For 11 crystals of space group P-3m1 that contain tantalum, we calculated the density and volume per atom using PET-MAD-S 1.6 as implemented in UPET 0.3.1, and the results are collected here. We list the mean atomic mass for reference. It follows from the formula.

```
crystal    density (g/cm³)  volume per atom (Å³)  mean atomic mass (u)
TaMo2N3               11.2                10.278                 69.15
Ti2TaC3                8.2                10.510                 52.12
Ta2NbC3               12.2                11.178                 81.81
HfTaMoC3              12.1                11.267                 81.90
Ta2NbCo9              11.7                11.682                 82.10
Ta3SiB2               12.1                13.577                 98.76
HfTaAlC               10.8                15.277                 99.61
TaMo2                 12.6                16.417                124.28
ScTaP2                 6.8                17.501                 71.96
TiTa                  10.6                17.975                114.41
Ta2SnPbS4              7.8                21.584                102.01
```

Crystals with a higher mean atomic mass tend to have a larger volume per atom as well. Compare Ta2NbCo9 and ScTaP2: the mean atomic mass is higher for Ta2NbCo9 (82.10 u against 71.96 u), while the volume per atom of Ta2NbCo9 is smaller (11.682 Å³ against 17.501 Å³).

Another counterexample comes from TaMo2 and Ta2SnPbS4. Although TaMo2 shows the higher mean atomic mass of the two, at 124.28 u against 102.01 u, its volume per atom is smaller, with 16.417 Å³ for TaMo2 and 21.584 Å³ for Ta2SnPbS4. At the two ends of the volume per atom range sit Ta2SnPbS4, with 21.584 Å³, and TaMo2N3, with 10.278 Å³.